# Computed lattice parameter a and maximum zone-centre phonon frequency without LO shift for crystals of space group F-43m that contain platinum

This entry collects 8 crystals of space group F-43m that contain platinum. For each one I list the lattice parameter a and maximum zone-centre phonon frequency without LO shift, calculated in SevenNet at the SevenNet-l3i5 level.

<table>
<tr><th>crystal</th><th>a (Å)</th><th>max. phonon at Γ, no LO shift (cm⁻¹)</th></tr>
<tr><td>Cu2AuPt</td><td>6.19</td><td>145</td></tr>
<tr><td>InCuPtSn</td><td>6.65</td><td>128</td></tr>
<tr><td>Li2GaPt</td><td>6.07</td><td>405</td></tr>
<tr><td>CuAuPtSn</td><td>6.48</td><td>137</td></tr>
<tr><td>GdCdHgPt</td><td>7.08</td><td>106</td></tr>
<tr><td>LaCdCuPt</td><td>6.97</td><td>120</td></tr>
<tr><td>Fe2PtSn</td><td>6.21</td><td>174</td></tr>
<tr><td>CuPdPtSn</td><td>6.35</td><td>167</td></tr>
</table>

The lattice parameter a of GdCdHgPt, 7.08 Å, is the largest lattice parameter a here, while that of Li2GaPt, 6.07 Å, is the smallest lattice parameter a. On the whole the lattice parameter a falls as the maximum zone-centre phonon frequency without LO shift rises, with some exceptions. I note Fe2PtSn as an exception. Against Cu2AuPt, it has the higher maximum zone-centre phonon frequency without LO shift (174 cm⁻¹ against 145 cm⁻¹), while its lattice parameter a is larger (6.21 Å against 6.19 Å).